# Table of substitution energy, density of states near the Fermi level and distance to the site's neighbours for gallium-doped crystals that contain silicon

Listed are 6 gallium-doped crystals that contain silicon and their substitution energy, density of states near the Fermi level and distance to the site's neighbours. The calculations used r2SCAN and were carried out in VASP.

| crystal | crystal structure | defect | substitution energy (eV) | DOS within 0.4 eV of the Fermi level (states/eV per atom) | mean distance to neighbours (Å) |
|---|---|---|---|---|---|
| HfTi3Si8 | Amm2 | Ga-doped, cell of 36 atoms | -0.089 | 0.25 | 2.5463 |
| Pd2Si | antifluorite | Ga-doped, cell of 24 atoms | 0.033 | 0.43 | 2.5241 |
| CaSi2 | R-3m | Ga-doped, cell of 48 atoms | -0.049 | 0.14 | 2.4834 |
| Si3GeSnC3 | P3m1 | Ga-doped, cell of 32 atoms | -0.291 | 0.12 | 2.2847 |
| MoSi4C5 | P3m1 | Ga-doped, cell of 40 atoms | 1.090 | 0.14 | 2.0221 |
| NbSi3C4 | P3m1 | Ga-doped, cell of 32 atoms | 1.194 | 0.13 | 2.0179 |

The distance to the site's neighbours mostly follows the density of states near the Fermi level. A higher density of states near the Fermi level usually comes with a larger distance to the site's neighbours. Compare Ga-doped Pd2Si with Ga-doped HfTi3Si8. With 0.43 states/eV per atom against 0.25 states/eV per atom, Ga-doped Pd2Si has the higher density of states near the Fermi level. Its distance to the site's neighbours, however, is smaller, at 2.5241 Å against 2.5463 Å. The 3 crystals that contain carbon have a mean distance to the site's neighbours of 2.1082 Å. For the others, the mean is 2.5179 Å. Defect energies are for neutral defects, with atoms exchanged with the pure elements.